The band gap and energy above the bulk in the following table are calculated values. They were obtained with rev-vdW-DF2 in VASP for 13 sheets that contain bismuth.

```
crystal               form  band gap (eV)  energy above the bulk (J/m²)
Bi3SbTe6      single layer           0.87                         0.345
BiSb3Te3S3    single layer           0.71                         0.318
SnBiSbS4      single layer           0.71                         0.305
Sn2BiSb3Te8   single layer           0.66                         0.343
MnBi2Te2Se2   single layer           0.60                         0.338
Ge2Bi3SbTe8       2 layers           0.55                         0.320
SnBiSbSe4     single layer           0.54                         0.345
PbBi2Se4          2 layers           0.47                         0.325
Bi3SbTeSe3S2      2 layers           0.32                         0.345
InSnBiTe4     single layer           0.28                         0.364
MoBiN3        single layer           0.19                         2.057
InGeBiTe4         2 layers           0.00                         0.400
AgBiPCl           3 layers           0.00                         1.149
```

- The energy above the bulk ranges from 0.305 J/m² for SnBiSbS4 to 2.057 J/m² for MoBiN3.
- If you compare the band gap and the energy above the bulk column, you will see that a larger band gap mostly goes with a lower energy above the bulk.
- Not every pair fits. Take Bi3SbTe6 (band gap 0.87 eV, energy above the bulk 0.345 J/m²) and Ge2Bi3SbTe8 (band gap 0.55 eV, energy above the bulk 0.320 J/m²): Bi3SbTe6 has the larger band gap, yet its energy above the bulk is higher.